In the table that follows, each of 7 crystals of two elements is listed with its density and mean nearest-neighbour distance, as calculated in UPET with PET-OMat-S.

| crystal | structure | density (g/cm³) | mean nearest-neighbour distance (Å) |
|---|---|---|---|
| WC | P3m1 | 12.683 | 2.00 |
| CoNi | P4/mmm | 9.022 | 2.46 |
| Ti3Al | Pmmn | 4.220 | 2.79 |
| AuW | CsCl type | 18.767 | 2.80 |
| AgAu | Fd-3m | 14.194 | 2.93 |
| SiBi7 | Pm-3m | 9.287 | 3.22 |
| Ca3In | Fm-3m | 2.976 | 3.49 |

Sorting the crystals by mean nearest-neighbour distance leaves the density scattered, so within this table the two are not clearly related. The mean nearest-neighbour distance is largest for Ca3In, at 3.49 Å, and smallest for WC, at 2.00 Å. The crystals Ti3Al and AuW have nearly the same mean nearest-neighbour distance, 2.79 Å and 2.80 Å, yet their density differs clearly: 4.220 g/cm³ against 18.767 g/cm³.